This table contains 9 crystals that contain aluminium. Their density of states near the Fermi level and Fermi velocity were computed with vdW-DF in SIESTA. Before the present calculations, all structures had been relaxed using PBE.

```
crystal,structure,DOS within 0.2 eV of the Fermi level (states/eV per atom),mean Fermi velocity (×10⁵ m/s)
ZrAl,WC type,1.13,3.500
AlFe2W,Heusler,0.80,1.823
Al2NiAg,C2/m,0.38,6.723
Al2CoIr,P4/mmm,0.30,4.220
Al2RhIr,P4/mmm,0.29,4.486
Al2CuIr,P4/mmm,0.27,7.133
Al2PtIr,P4/mmm,0.24,8.276
AlGaSbN,P3m1,0.24,8.584
AlInSbN,P3m1,0.22,4.532
```

Crystals with a higher density of states near the Fermi level tend to have a lower Fermi velocity. One departure is seen for Al2NiAg, whose density of states near the Fermi level of 0.38 states/eV per atom is higher than the 0.29 states/eV per atom of Al2RhIr, while its Fermi velocity of 6.723 ×10⁵ m/s is higher than the 4.486 ×10⁵ m/s of Al2RhIr. Among the crystals listed, AlGaSbN has the highest Fermi velocity, at 8.584 ×10⁵ m/s, and AlFe2W the lowest, at 1.823 ×10⁵ m/s.